## Worked example: mean nearest-neighbour distance and density of crystals of space group Fmmm

For this exercise we take 10 crystals of space group Fmmm and tabulate their mean nearest-neighbour distance and density, values that were calculated with r2SCAN using the unnamed plane-wave code. Only the mean atomic mass does not stem from the calculations, since the formula already determines it.

```
crystal        mean atomic mass (u)  mean nearest-neighbour distance (Å)  density (g/cm³)
Sr3Ca3Nb2O8                    43.6                                 2.38             5.18
MnFe4Co6Ni4Pd                  60.8                                 2.45             8.80
VW2Si6                         65.2                                 2.57             8.23
TaW2Si6                        79.7                                 2.62             9.62
NbW2Si6                        69.9                                 2.62             8.42
TaMo2                         124.3                                 2.72            12.63
Ti2W3                         129.5                                 2.73            13.45
WMo2                          125.2                                 2.73            13.22
Ta2W3                         182.7                                 2.75            18.28
NaAuPb                        142.4                                 2.98             9.66
```

The mean nearest-neighbour distance and the mean atomic mass tend to rise together: where the mean nearest-neighbour distance is larger, the mean atomic mass is usually higher too. NaAuPb and Ta2W3 go against this tendency. NaAuPb has the larger mean nearest-neighbour distance (2.98 Å against 2.75 Å), yet its mean atomic mass is lower: 142.4 u against 182.7 u.